Runs with r2SCAN in the unnamed plane-wave code give the formation energy, density and volume per atom of 10 crystals that contain molybdenum shown below. Mean atomic masses come from the chemical formulas, not from the calculations.

| crystal | structure | formation energy (eV/atom) | density (g/cm³) | mean atomic mass (u) | volume per atom (Å³) |
|---|---|---|---|---|---|
| ZrMo3CN3 | Amm2 | -0.5401 | 8.4 | 54 | 10.68 |
| Zr2Mo3N5 | P-6m2 | -0.8490 | 8.2 | 54 | 10.91 |
| WMoSi4 | C2/m | -0.3920 | 8.1 | 65 | 13.39 |
| W2MoSi6 | Fmmm | -0.3662 | 8.7 | 70 | 13.40 |
| ZrTaWMoSi8 | P2 | -0.3491 | 7.4 | 65 | 14.49 |
| Mo2SiGe | P2_1 | -0.1950 | 8.2 | 73 | 14.85 |
| WMoO6 | Cmmm | -2.1113 | 5.2 | 47 | 14.90 |
| Mo5Ge3 | I4/mcm | -0.1070 | 9.6 | 87 | 15.03 |
| Mo5Ge3 | P6_3/mcm | 0.0052 | 9.5 | 87 | 15.21 |
| Nb2CrMo3 | R-3m | 0.1247 | 8.9 | 88 | 16.28 |

The volume per atom ranges from 10.68 Å³ for ZrMo3CN3 to 16.28 Å³ for Nb2CrMo3. A higher formation energy mostly goes with a larger volume per atom. Compare WMoSi4 with WMoO6: the formation energy of WMoSi4 is higher at -0.3920 eV/atom (against -2.1113 eV/atom), but its volume per atom of 13.39 Å³ is smaller than the 14.90 Å³ of WMoO6. Of the crystals listed, 3 contain zirconium. Their mean volume per atom is 12.03 Å³, that of the others 14.72 Å³.